# Point defects in crystals that contain gallium and their density of states near the Fermi level, distance to the site's neighbours and change in volume per atom

The table below lists the density of states near the Fermi level, distance to the site's neighbours and change in volume per atom of 12 point defects in crystals that contain gallium, as calculated with PBEsol in VASP.

| crystal | crystal structure | defect | DOS within 0.4 eV of the Fermi level (states/eV per atom) | mean distance to neighbours (Å) | change in volume (%) |
|---|---|---|---|---|---|
| MgZrGaRu | F-43m | Ti-doped, cell of 32 atoms | 0.6 | 2.6646 | -1.2 |
| GaW3N | Pm-3m | 14.3% S | 0.4 | 2.2312 | 3.3 |
| GaCuS2 | R-3m | Hg-doped, cell of 28 atoms | 0.4 | 2.6913 | 2.0 |
| GaInSe2 | P4/mmm | 25% Si | 0.4 | 2.7387 | 0.0 |
| Li2GaAu | F-43m | Cd-doped, cell of 32 atoms | 0.3 | 2.7671 | 1.8 |
| GaMoAs | Fmm2 | 20% Sb, +0.8% biaxial strain in the (110) plane | 0.3 | 2.9324 | 1.4 |
| GaInSbN | P3m1 | 25% Sn | 0.3 | 2.1222 | 4.1 |
| GaAu | Pnma | 12.5% Si | 0.3 | 2.6941 | -0.5 |
| Ga2Cu | P4/mmm | 25% Al | 0.3 | 2.6572 | 0.1 |
| Al3Ga4BAs4N4 | P3m1 | Sb-doped, cell of 32 atoms | 0.2 | 2.5215 | 1.8 |
| Ga2AsN | R3m | C-doped, cell of 28 atoms | 0.1 | 2.0454 | -0.6 |
| Al2Ga4P3N3 | Cm | 16.7% C | 0.1 | 2.0149 | 0.0 |

The extremes of the change in volume per atom in this set are GaInSbN with 25% Sn, at 4.1 %, and Ti-doped MgZrGaRu, at -1.2 %, the former being the largest and the latter the smallest. The values of the density of states near the Fermi level and the change in volume per atom vary independently of each other in this table, as far as can be seen.